Calculated formation energy and band gap of 11 crystals of space group Amm2 (PBEsol, ABINIT). The formula alone gives the mean atomic mass. It is not a calculated result.

| crystal | mean atomic mass (u) | formation energy (eV/atom) | band gap (eV) |
|---|---|---|---|
| Si15C | 27.08 | 0.0931 | 0.0 |
| RbNbSe3 | 83.06 | -0.8067 | 0.0 |
| Ti3Al4Mo3 | 53.94 | -0.2310 | 0.0 |
| Al5Ag3 | 57.31 | -0.0478 | 0.0 |
| Sn2Pb6Te5Se3 | 147.22 | -0.4028 | 0.0 |
| Al3GaAsP3 | 39.81 | -0.5010 | 1.2 |
| KNbO3 | 36.00 | -2.6067 | 1.9 |
| K2TaNbO6 | 44.80 | -2.6825 | 2.0 |
| BaTiO3 | 46.64 | -3.2193 | 2.2 |
| ScNbPb2O6 | 64.83 | -2.3498 | 2.6 |
| HfTiAl4O10 | 30.89 | -3.1630 | 3.2 |

A higher formation energy tends to go with a smaller band gap, with some exceptions. Compared with K2TaNbO6, ScNbPb2O6 has the higher formation energy (-2.3498 eV/atom against -2.6825 eV/atom), yet its band gap of 2.6 eV is larger than the 2.0 eV of K2TaNbO6. Mean band gap: 2.4 eV for the 5 crystals that contain oxygen, 0.2 eV for the rest.